# Calculated band gap and surface energy relative to the bulk and H2 of films that contain tin

Each row of the table corresponds to one of 6 films that contain tin and gives its band gap and surface energy relative to the bulk and H2. The values were calculated with r2SCAN using the unnamed plane-wave code.

| crystal | crystal structure | film | band gap (eV) | surface energy against bulk and H2 (J/m²) |
|---|---|---|---|---|
| Si3Sn(010) | Fmm2 | 19.3 Å, H-capped | 0.598 | 0.3 |
| Si2Ge3Sn(11-20) | P3m1 | 8.1 Å, H-capped | 1.412 | 0.2 |
| Ge2SnC3(010) | Imm2 | 15.0 Å, H-capped | 1.858 | −0.3 |
| Si2Sn(100) | Imma | 8.1 Å, H-capped | 0.924 | 0.1 |
| Ge3Sn(11-20) | P3m1 | 6.2 Å, H-capped | 2.016 | 0.3 |
| GeSn(10-10) | P-3m1 | 11.1 Å, H-capped | 0.000 | 0.2 |

The band gaps do not follow the surface energies relative to the bulk and H2 in any clear way across this set.